This table contains 14 crystals that contain boron. Their density and volume per atom were computed in VASP 6.6.1 with PBE. It should be kept in mind that the mean atomic mass is given by the formula alone.

```
crystal    structure  density (g/cm³)  volume per atom (Å³)  mean atomic mass (u)
Zr7B           P-3m1             6.20                 21.75                  81.2
PrB      zinc blende             5.52                 22.82                  75.9
TlB2        fluorite             7.96                 15.72                  75.3
PdB           P4/mmm             9.10                 10.70                  58.6
B3As4          P-6m2             3.54                 22.29                  47.4
AlB3As4         P3m1             4.62                 16.12                  44.9
ZrTi2B3       P6/mmm             3.95                 15.37                  36.6
Si2SnB3         Imm2             3.90                 14.71                  34.6
Zn3BH3         P-6m2             4.53                 10.99                  30.0
ScB4          P6/mmm             2.17                 13.47                  17.6
MgB2        P6_3/mmc             2.45                 10.39                  15.3
B2N3O         P4/mmm             2.69                  8.18                  13.3
B2N            Pn-3m             2.68                  7.37                  11.9
BeB          WC type             2.13                  7.71                   9.9
```

The smallest volume per atom was calculated for B2N and the largest for PrB, with values of 7.37 Å³ and 22.82 Å³ respectively. A tendency is seen for the mean atomic mass to rise with the volume per atom: a larger volume per atom mostly goes with a higher mean atomic mass. One exception is given by ZrTi2B3, whose volume per atom (15.37 Å³) is larger than that of PdB (10.70 Å³) while its mean atomic mass (36.6 u) is lower than that of PdB (58.6 u).